Here we compare 19 carbon-doped crystals by their gap between filled and empty levels and maximum atomic spin moment. All values come from calculations with PBE in VASP.

<table>
<tr><th>crystal</th><th>crystal structure</th><th>defect</th><th>gap between filled and empty levels (eV)</th><th>max. spin moment of an atom (μB)</th></tr>
<tr><td>ZnAl6SnN8</td><td>Pm</td><td>C-doped, cell of 32 atoms</td><td>0.000</td><td>0.142</td></tr>
<tr><td>AlIn2N3</td><td>P3m1</td><td>C-doped, cell of 36 atoms</td><td>0.000</td><td>0.223</td></tr>
<tr><td>Sc3AlGa2N6</td><td>Cm</td><td>C-doped, cell of 36 atoms</td><td>0.142</td><td>0.250</td></tr>
<tr><td>YScGaN3</td><td>P3m1</td><td>C-doped, cell of 24 atoms</td><td>0.000</td><td>0.250</td></tr>
<tr><td>Al2InN3</td><td>Cmc2_1</td><td>C-doped, cell of 36 atoms</td><td>0.000</td><td>0.263</td></tr>
<tr><td>Al5GaN6</td><td>Cm</td><td>C-doped, cell of 36 atoms</td><td>0.221</td><td>0.269</td></tr>
<tr><td>ZnAl6SiN8</td><td>Pm</td><td>C-doped, cell of 32 atoms</td><td>0.383</td><td>0.269</td></tr>
<tr><td>BN</td><td>–</td><td>C-doped, sheet, cell of 32 atoms</td><td>0.666</td><td>0.284</td></tr>
<tr><td>AlBN2</td><td>R3m</td><td>C-doped, cell of 32 atoms</td><td>0.000</td><td>0.286</td></tr>
<tr><td>HfSi2N4</td><td>Cc</td><td>C-doped, cell of 28 atoms</td><td>0.535</td><td>0.294</td></tr>
<tr><td>Ta3Al3N8</td><td>R-3m</td><td>C-doped, cell of 28 atoms</td><td>0.000</td><td>0.312</td></tr>
<tr><td>AlB2N3</td><td>Imm2</td><td>C-doped, cell of 30 atoms</td><td>0.617</td><td>0.321</td></tr>
<tr><td>MgSiN2</td><td>P3m1</td><td>C-doped, cell of 36 atoms</td><td>0.000</td><td>0.325</td></tr>
<tr><td>Mg2SiSnN4</td><td>I-4</td><td>C-doped, cell of 40 atoms</td><td>0.551</td><td>0.333</td></tr>
<tr><td>Si3N4</td><td>I-43d</td><td>C-doped, cell of 28 atoms</td><td>0.890</td><td>0.346</td></tr>
<tr><td>Si2GeN4</td><td>I-42d</td><td>C-doped, cell of 28 atoms</td><td>0.900</td><td>0.354</td></tr>
<tr><td>Si5GeN8</td><td>Pm</td><td>C-doped, cell of 42 atoms</td><td>0.642</td><td>0.356</td></tr>
<tr><td>Si4GeSnN8</td><td>Pm</td><td>C-doped, cell of 28 atoms</td><td>0.769</td><td>0.360</td></tr>
<tr><td>Si3Ge3N8</td><td>Cc</td><td>C-doped, cell of 28 atoms</td><td>0.866</td><td>0.393</td></tr>
</table>

Although the maximum atomic spin moment of C-doped BN (0.284 μB) almost equals that of C-doped AlBN2 (0.286 μB), their gaps between filled and empty levels differ clearly: 0.666 eV against 0.000 eV. When we move to crystals whose maximum atomic spin moment is larger, the gap between filled and empty levels mostly becomes larger too.

C-doped MgSiN2 runs against this tendency: its maximum atomic spin moment is larger than that of C-doped ZnAl6SiN8 (0.325 μB against 0.269 μB), yet its gap between filled and empty levels is smaller (0.000 eV against 0.383 eV). Compare C-doped Ta3Al3N8 with C-doped Al5GaN6 as well. Here the larger maximum atomic spin moment belongs to C-doped Ta3Al3N8 (0.312 μB, while C-doped Al5GaN6 has 0.269 μB), and still C-doped Ta3Al3N8 shows a smaller gap between filled and empty levels, namely 0.000 eV against 0.221 eV. The 4 crystals that contain germanium have a mean gap between filled and empty levels of 0.794 eV, the others a mean of 0.267 eV.